11 crystals that contain gallium were calculated with PBEsol in Quantum ESPRESSO. The table gives their phonon-limited hole mobility at 300 K, c-axis phonon-limited electron mobility at 300 K and elastic constant C12. Mobilities combine HSE06 bands (VASP) with GGA electron–phonon couplings (Quantum ESPRESSO).

\begin{tabular}{lrrrr}
\hline
crystal & structure & hole mobility at 300 K (cm²/(V s)) & c-axis phonon-limited electron mobility at 300 K (cm²/(V s)) & C12 (GPa) \\
\hline
Al2GaBN4 & I-42m & 51.85 & 400 & 167 \\
GaAl3N4 & I-42m & 30.76 & 464 & 155 \\
YScGaN3 & P3m1 & 148.72 & 305 & 138 \\
Y2ScGaN4 & R-3m & 147.27 & 308 & 133 \\
ScAl2GaN4 & R-3m & 100.62 & 171 & 126 \\
AlGa2N3 & P3m1 & 58.61 & 1328 & 120 \\
GaInN2 & P-4m2 & 121.43 & 2689 & 62 \\
GaAlP2 & P3m1 & 165.02 & 427 & 58 \\
GaBP2 & P3m1 & 633.03 & 484 & 53 \\
GaInP2 & R3m & 219.84 & 1771 & 46 \\
GaB2PN2 & I-4m2 & 223.93 & 26 & 38 \\
\hline
\end{tabular}

Where the elastic constant C12 is higher, the phonon-limited hole mobility at 300 K is usually lower. Compare YScGaN3 with AlGa2N3: elastic constant C12 138 GPa and 120 GPa, phonon-limited hole mobility at 300 K 148.72 cm²/(V s) and 58.61 cm²/(V s). Here the higher elastic constant C12 comes with the higher phonon-limited hole mobility at 300 K. Averaged over the 4 crystals that contain phosphorus, the elastic constant C12 is 49 GPa. The remaining entries average 129 GPa.